Here are the Drude plasma energy, volume per atom, product of resistivity and mean free path and density for 6 crystals that contain titanium. All values were calculated with optB88-vdW, using VASP.

| crystal | Drude plasma energy (eV) | volume per atom (Å³) | resistivity × mean free path (×10⁻¹⁶ Ω m²) | density (g/cm³) |
|---|---|---|---|---|
| TiAl (P4/mmm) | 4.8 | 16.1 | 8.893 | 3.9 |
| TiMo (CsCl type) | 8.4 | 15.7 | 3.731 | 7.6 |
| HfTiC2 (P4/mmm) | 3.4 | 11.5 | 25.673 | 9.1 |
| TiC (rock salt) | 3.5 | 10.2 | 24.188 | 4.9 |
| Ti2CN (P4/mmm) | 5.7 | 9.8 | 9.447 | 5.1 |
| TiN (rock salt) | 7.6 | 9.6 | 6.064 | 5.4 |

The Drude plasma energy and the product of resistivity and mean free path mostly move in opposite directions here: when the Drude plasma energy is higher, the product of resistivity and mean free path tends to be smaller. Ti2CN and TiAl go against this. The Drude plasma energy of Ti2CN is higher (5.7 eV against 4.8 eV), but its product of resistivity and mean free path is larger than that of TiAl (9.447 ×10⁻¹⁶ Ω m² against 8.893 ×10⁻¹⁶ Ω m²).

The lowest Drude plasma energy belongs to HfTiC2, at 3.4 eV. The highest belongs to TiMo, at 8.4 eV. The 3 crystals that contain carbon have a mean Drude plasma energy of 4.2 eV, the others one of 6.9 eV.